## Transverse speed of sound, Poisson's ratio and minimum optical phonon frequency of crystals of space group Imm2 that contain oxygen

Here we give the transverse speed of sound, Poisson's ratio and minimum optical phonon frequency for 8 crystals of space group Imm2 that contain oxygen. These are calculated values, obtained with MACE-MPA-0+D3(BJ) in MACE.

```json
[
  {"crystal": "LaYAl2O6", "transverse speed of sound (km/s)": 4.378, "Poisson's ratio": 0.2551, "min. optical phonon at Γ (cm⁻¹)": 58.7},
  {"crystal": "Mg4Zn3O7", "transverse speed of sound (km/s)": 4.333, "Poisson's ratio": 0.2669, "min. optical phonon at Γ (cm⁻¹)": 104.2},
  {"crystal": "LuYAl2O6", "transverse speed of sound (km/s)": 3.593, "Poisson's ratio": 0.2966, "min. optical phonon at Γ (cm⁻¹)": 73.7},
  {"crystal": "BaSc2TiO6", "transverse speed of sound (km/s)": 3.351, "Poisson's ratio": 0.3093, "min. optical phonon at Γ (cm⁻¹)": 112.6},
  {"crystal": "SrSc2TiO6", "transverse speed of sound (km/s)": 3.212, "Poisson's ratio": 0.3333, "min. optical phonon at Γ (cm⁻¹)": 96.0},
  {"crystal": "Mg3Zn4O7", "transverse speed of sound (km/s)": 3.102, "Poisson's ratio": 0.3552, "min. optical phonon at Γ (cm⁻¹)": 58.0},
  {"crystal": "Mg2Zn3O5", "transverse speed of sound (km/s)": 3.095, "Poisson's ratio": 0.3552, "min. optical phonon at Γ (cm⁻¹)": 80.6},
  {"crystal": "Si2SnCO8", "transverse speed of sound (km/s)": 2.771, "Poisson's ratio": 0.3824, "min. optical phonon at Γ (cm⁻¹)": 71.6}
]
```

Where the transverse speed of sound is higher, the Poisson's ratio is usually lower. The Poisson's ratio ranges from 0.2551 for LaYAl2O6 to 0.3824 for Si2SnCO8.